Computed values: mean nearest-neighbour distance and surface energy of films that contain carbon

Each row is one of 10 films that contain carbon. The mean nearest-neighbour distance and surface energy come from calculations with SevenNet-l3i5. The program was SevenNet 0.13.0.

| crystal | crystal structure | film | mean nearest-neighbour distance (Å) | surface energy (J/m²) |
|---|---|---|---|---|
| Nb2Cr2CN(110) | P4mm | 6.4 Å | 2.0174 | 2.00 |
| AlInTeC(11-20) | R3m | 5.4 Å | 2.2262 | 0.56 |
| CrMoCN(11-20) | P3m1 | 7.0 Å | 1.9120 | 2.16 |
| HfNbC2(010) | Pmmn | 6.9 Å | 2.2147 | 1.96 |
| TiTaC2(11-20) | R-3m | 9.3 Å | 2.1316 | 2.99 |
| Si2GeSnC2(100) | Imm2 | 4.7 Å | 1.9954 | 1.26 |
| TaSiC2(11-20) | P6_3mc | 8.1 Å | 1.9121 | 1.74 |
| SiGe2C(11-20) | R3m | 3.5 Å | 2.0457 | 0.83 |
| Ti2CN(010) | C2/m | 7.5 Å | 2.0530 | 2.92 |
| TiC(110) | zinc blende | 10.0 Å | 1.9952 | 1.75 |

- TiTaC2(11-20) has the highest surface energy in the table, at 2.99 J/m². AlInTeC(11-20) has the lowest surface energy, at 0.56 J/m².
- Knowing the mean nearest-neighbour distance of a crystal here does not help to guess its surface energy.
- Compare AlInTeC(11-20) and HfNbC2(010). The mean nearest-neighbour distance is nearly equal, 2.2262 Å against 2.2147 Å, but the surface energy is not: 0.56 J/m² for AlInTeC(11-20), 1.96 J/m² for HfNbC2(010).
- For the 3 crystals that contain titanium, the surface energy averages 2.55 J/m². For all the others it averages 1.50 J/m².